**Table of change in volume per atom and density of states near the Fermi level for point defects in crystals that contain germanium**

The table below lists change in volume per atom and density of states near the Fermi level for 10 point defects in crystals that contain germanium, calculated with PBEsol in GPAW.

```
crystal,crystal structure,defect,change in volume (%),DOS within 0.4 eV of the Fermi level (states/eV per atom)
NaAlGe,P4/nmm,25% Hf,-6.7,0.44
Si7Ge,R-3m,"B-doped, cell of 32 atoms",-2.3,0.47
Ge,diamond,"Si-doped, cell of 32 atoms",-0.5,0.04
Si4GeC3,P-43m,8.33% H,-0.4,0.07
GeSn,Pmma,6.25% In,-0.2,0.15
WSiGe,C2/m,"Ga-doped, cell of 36 atoms",0.5,0.21
Si2GeSn,R3m,"25% Sb, −2.4% biaxial strain in the (0001) plane",1.2,0.19
Pt3Ge2,Cmcm,8.33% Bi,2.5,0.37
CdCuGe,Ima2,"Bi-doped, cell of 24 atoms",3.0,0.35
Si5Ge6Pb,P3m1,20% Bi,10.0,0.23
```

Across these crystals, density of states near the Fermi level and change in volume per atom vary without a clear connection. Density of states near the Fermi level is highest for B-doped Si7Ge (0.47 states/eV per atom) and lowest for Si-doped Ge (0.04 states/eV per atom).